# Mean nearest-neighbour distances of crystals of three elements

Below are 10 crystals of three elements. Their mean nearest-neighbour distances were calculated using PBE+D3(BJ) as implemented in the unnamed code. Note on the columns: the mean atomic mass is taken from the formula, not calculated.

| crystal | structure | mean atomic mass (u) | mean nearest-neighbour distance (Å) |
|---|---|---|---|
| GeSiC2 | P-6m2 | 31.18 | 1.826 |
| Ga4Se3S3 | P2/m | 61.20 | 2.450 |
| VBiC2 | P6_3mc | 70.99 | 2.015 |
| CuBiO2 | P4mm | 76.13 | 2.120 |
| TaSbC2 | R3m | 81.68 | 2.093 |
| VPtSe4 | P2/m | 93.65 | 2.505 |
| TaMoSe4 | C2/m | 98.80 | 2.551 |
| ZrHf2Se6 | C2/m | 102.45 | 2.669 |
| PtTeS | P3m1 | 118.25 | 2.544 |
| WTeSe | P-6m2 | 130.14 | 2.631 |

- In most cases a crystal with a higher mean atomic mass also has a larger mean nearest-neighbour distance.
- The tendency does not hold for TaSbC2 against Ga4Se3S3: the mean atomic mass is higher for TaSbC2 (81.68 u against 61.20 u), whereas its mean nearest-neighbour distance is smaller (2.093 Å against 2.450 Å).
- ZrHf2Se6 has the largest mean nearest-neighbour distance in the table (2.669 Å), and GeSiC2 the smallest mean nearest-neighbour distance (1.826 Å).